Screening of single layers by effective electron mass, in-plane Young's modulus and band gap

Here are 6 single layers with their effective electron mass, in-plane Young's modulus and band gap. Every value was computed with PBE, and the runs were done in VASP.

```
crystal	electron mass (mₑ)	in-plane Young's modulus (N/m)	band gap (eV)
GaGeTe	0.05	90.01	0.73
ZnCdF4	0.56	41.11	3.88
MgCl2	0.41	36.44	6.00
MgI2	0.41	26.72	3.64
PbI2	0.28	13.08	2.52
BiI3	0.52	9.22	2.58
```

As a rule, though not without exceptions, a crystal with a larger band gap in this table also has a larger effective electron mass. An exception to this trend shows up with MgCl2 and BiI3. Although MgCl2 has the larger band gap of the two (6.00 eV against 2.58 eV), its effective electron mass is smaller, at 0.41 mₑ against 0.52 mₑ. ZnCdF4 stands out with the largest effective electron mass in the table (0.56 mₑ), and GaGeTe has the smallest effective electron mass (0.05 mₑ).